**Data set of crystals that contain oxygen: net spin moment per atom, degree of spin polarisation near the Fermi level and density of states near the Fermi level**

The net spin moment per atom, degree of spin polarisation near the Fermi level and density of states near the Fermi level listed here for 8 crystals that contain oxygen are calculated values. We obtained them with r2SCAN+rVV10 in VASP. The structures used here are not relaxed with the same method. They were relaxed earlier with r2SCAN. The mean atomic mass is included for reference. It follows from the formula and involves no calculation of the crystal.

```
crystal             net moment per atom (μB)  degree of spin polarisation (%)  DOS within 0.2 eV of the Fermi level (states/eV per atom)  mean atomic mass (u)
CdCuSiGeO6 (R3)                        0.100                            100.0                                                       0.31                    37
LiFeO2 (I4_1/amd)                      1.244                              3.8                                                       0.09                    24
La2CrNiO6 (Fm-3m)                      0.400                            100.0                                                       0.64                    48
TiTaO4 (Cmmm)                          0.142                             73.3                                                       0.42                    49
Ba2TaFeO6 (P4/mmm)                     0.470                             71.0                                                       0.15                    61
Sr2CrSnO6 (Fm-3m)                      0.200                            100.0                                                       0.43                    44
SrRuO3 (I4/mcm)                        0.403                             85.8                                                       0.25                    47
LaSc2TiO6 (R3)                         0.100                            100.0                                                       0.59                    37
```

As a rule, the net spin moment per atom is smaller where the degree of spin polarisation near the Fermi level is higher. This is a tendency, not a strict law. Compare La2CrNiO6 with TiTaO4. Although La2CrNiO6 has the higher degree of spin polarisation near the Fermi level (100.0 %, against 73.3 %), its net spin moment per atom of 0.400 μB is larger than the 0.142 μB of TiTaO4. Calculations of this kind do not tell us whether all of these crystals can actually be made. Some of them exist only on paper.